### Crystals that contain germanium: effective hole mass and band gap

Calculations with r2SCAN in the unnamed code gave the effective hole mass and band gap of 15 crystals that contain germanium, which are collected in the table. Structural relaxation had been carried out earlier with PBE, not with the method of these calculations.

```
crystal,hole mass (mₑ),band gap (eV)
ZrHfSiGeO8 (Cm),4.616,4.26
Na4SiGeO6 (Cm),3.977,3.83
ZrHfGe2O8 (Cm),3.405,4.00
CaGe2O5 (P-1),2.683,3.03
Cd4SiGeO8 (I-4),2.051,1.87
Mg4Ti2SiGeO12 (R3),1.638,3.71
Na4SiGeS6 (Cm),1.546,2.65
Hf4GeSnN8 (Pm),1.367,1.54
Hf3Ge3N8 (P-6),1.364,1.90
SiGe4SnN8 (R3m),0.731,1.82
Si6GeC7 (R3m),0.584,2.03
Zr2HfGeS8 (Pmm2),0.515,0.42
Sc2Ge2Te5 (Cm),0.260,0.89
Si7Ge8Sn (Cm),0.138,0.59
GeSn2Te2Se (P3m1),0.109,0.50
```

Of all entries, ZrHfSiGeO8 has the largest effective hole mass (4.616 mₑ) and GeSn2Te2Se the smallest (0.109 mₑ). In general, the band gap is larger where the effective hole mass is larger.

Compared with Si6GeC7, Hf4GeSnN8 has a larger effective hole mass, 1.367 mₑ against 0.584 mₑ. Its band gap, however, is smaller: 1.54 eV against 2.03 eV. The 6 crystals that contain oxygen have a mean effective hole mass of 3.062 mₑ. The others have a mean of 0.735 mₑ.